Values of Young's modulus, elastic constant C12 and volume per atom in a set of crystals that contain oxygen

We calculated the Young's modulus, elastic constant C12 and volume per atom of 11 crystals that contain oxygen with SevenNet-l3i5, using SevenNet 0.13.0, and list them in the following table. Mean atomic masses follow directly from the formulas and are not calculation results.

```
crystal	structure	Young's modulus (GPa)	mean atomic mass (u)	C12 (GPa)	volume per atom (Å³)
Al3InO6	R3	270	29.18	156.8	9.7
NbAlPb2O6	P4/mmm	230	63.03	99.5	12.7
BaCaHf2O6	P4/mmm	224	63.04	83.6	14.3
TiVO4	P-42_1m	215	27.13	180.9	10.5
Sr2Ti2O5	P4/mmm	163	39.00	126.2	13.4
GdGaO3	R3c	162	54.99	144.3	11.8
Mg4SiGeO8	P3m1	153	23.28	75.3	11.1
Mg4Ga2O7	P6_3/mmc	128	26.82	128.7	11.6
Fe2RuBiO6	R3	108	51.77	125.9	12.3
Sr4Al6O13	I-43m	81	31.32	65.5	16.7
Ba3HfO5	I4/mcm	74	74.50	24.9	19.5
```

The elastic constant C12 is highest for TiVO4, at 180.9 GPa, and lowest for Ba3HfO5, at 24.9 GPa. Crystals with a larger volume per atom tend to have a lower elastic constant C12. Exceptions exist. One is Sr2Ti2O5, whose volume per atom of 13.4 Å³ is larger than the 11.1 Å³ of Mg4SiGeO8, while its elastic constant C12 of 126.2 GPa is higher than the 75.3 GPa of Mg4SiGeO8.